### Crystals of space group P-62m that contain germanium: bulk modulus, lattice parameter a, elastic constant C33 and minimum optical phonon frequency

The bulk modulus, lattice parameter a, elastic constant C33 and minimum optical phonon frequency given here for 11 crystals of space group P-62m that contain germanium are computed values. They come from SevenNet-0 calculations carried out with SevenNet.

\begin{tabular}{lrrrr}
\hline
crystal & bulk modulus (GPa) & a (Å) & C33 (GPa) & min. optical phonon at Γ (cm⁻¹) \\
\hline
LaFeGe & 56.1 & 6.85 & 119.8 & 53.7 \\
MgFeGe & 85.9 & 6.33 & 125.4 & 100.9 \\
ScNiGe & 131.2 & 6.43 & 173.7 & 91.6 \\
Zr3Co3Si2Ge & 155.7 & 6.33 & 201.9 & 98.5 \\
Hf3Co3Si2Ge & 166.6 & 6.30 & 216.4 & 89.4 \\
Ta3V7Ge6 & 177.4 & 7.38 & 244.3 & 63.3 \\
Ti3Co3Si2Ge & 179.1 & 6.04 & 256.4 & 107.4 \\
Ni6Si2Ge & 183.4 & 6.44 & 190.4 & 107.4 \\
TiReGe & 196.4 & 7.01 & 207.6 & 63.0 \\
Co3W3Si2Ge & 234.3 & 5.94 & 275.1 & 47.1 \\
CoWGe & 242.2 & 6.02 & 284.6 & 40.3 \\
\hline
\end{tabular}

Sorting by elastic constant C33 roughly sorts the crystals by bulk modulus as well. Where the elastic constant C33 is higher, the bulk modulus is usually higher. Hf3Co3Si2Ge and Ni6Si2Ge run against this trend. Hf3Co3Si2Ge has the higher elastic constant C33 (216.4 GPa against 190.4 GPa). Yet its bulk modulus is lower, at 166.6 GPa against 183.4 GPa.